Table of volumes per atom for crystals that contain yttrium

Calculations with SevenNet-0 in SevenNet give the volumes per atom of the 11 crystals that contain yttrium listed below. Mean atomic masses are given by the formula of each crystal and are not results of the calculations. Some of the crystals listed exist only on paper. The calculations do not tell which of them can be made.

| crystal | volume per atom (Å³) | mean atomic mass (u) |
|---|---|---|
| YSi (rock salt) | 24.79 | 58.50 |
| La5YO9 (R3) | 16.16 | 61.83 |
| Y5Sn3 (P6_3/mcm) | 28.81 | 100.08 |
| YMg (CsCl type) | 27.51 | 56.61 |
| YSc2InO6 (R32) | 12.84 | 38.96 |
| YAl3N4 (Pm-3m) | 10.81 | 28.23 |
| YNbO4 (P2_1) | 12.50 | 40.97 |
| Y2TaN3O (Immm) | 13.76 | 59.54 |
| Y2Mn2O7 (Fd-3m) | 11.54 | 36.33 |
| LaY5Al2O12 (Cm) | 13.78 | 41.47 |
| YVCoCu (Amm2) | 17.16 | 65.58 |

Y5Sn3 has the largest volume per atom in the table, 28.81 Å³, and YAl3N4 has the smallest, at 10.81 Å³. There is a tendency for the mean atomic mass to be higher in crystals whose volume per atom is larger. The tendency does not hold for YMg and La5YO9. The volume per atom of YMg is larger (27.51 Å³ against 16.16 Å³), but its mean atomic mass is lower (56.61 u against 61.83 u). A mean volume per atom of 13.43 Å³ holds for the 6 crystals that contain oxygen, against 21.82 Å³ for the rest.